### Minimum direct gap and electron affinity of films with (001) faces

We used VASP with r2SCAN+rVV10 to calculate the minimum direct gap and electron affinity of 8 films with (001) faces. The table shows the values. The crystal structures had been relaxed beforehand with PBEsol.

\begin{tabular}{lrrrr}
\hline
crystal & crystal structure & film & minimum direct gap (eV) & electron affinity (eV) \\
\hline
LaTaO4(001) & P2\_1/c & 3.8 Å & 4.730 & 1.435 \\
SrZrO3(001) & Pnma & 8.6 Å & 4.088 & 1.980 \\
Al2Ge2O7(001) & C2/c & 4.6 Å & 3.937 & 3.032 \\
TiGe2O6(001) & C2 & 5.8 Å & 2.992 & 4.495 \\
AgCl(001) & – & 11 Å, Ag at the surface & 2.689 & 4.063 \\
TiO2(001) & I4\_1/amd & 12.0 Å & 2.131 & 4.724 \\
Ge(001) & diamond & 10.0 Å, H-capped & 1.476 & 3.399 \\
TaSeN(001) & P2\_1/c & 11.2 Å & 0.452 & 5.542 \\
\hline
\end{tabular}

- Of all entries, TaSeN(001) has the largest electron affinity (5.542 eV). LaTaO4(001) has the smallest (1.435 eV).
- The electron affinity tends to be smaller in crystals whose minimum direct gap is larger.
- For TiGe2O6(001) and Ge(001) the order is not as expected. TiGe2O6(001) has a larger minimum direct gap (2.992 eV against 1.476 eV) and a larger electron affinity (4.495 eV against 3.399 eV).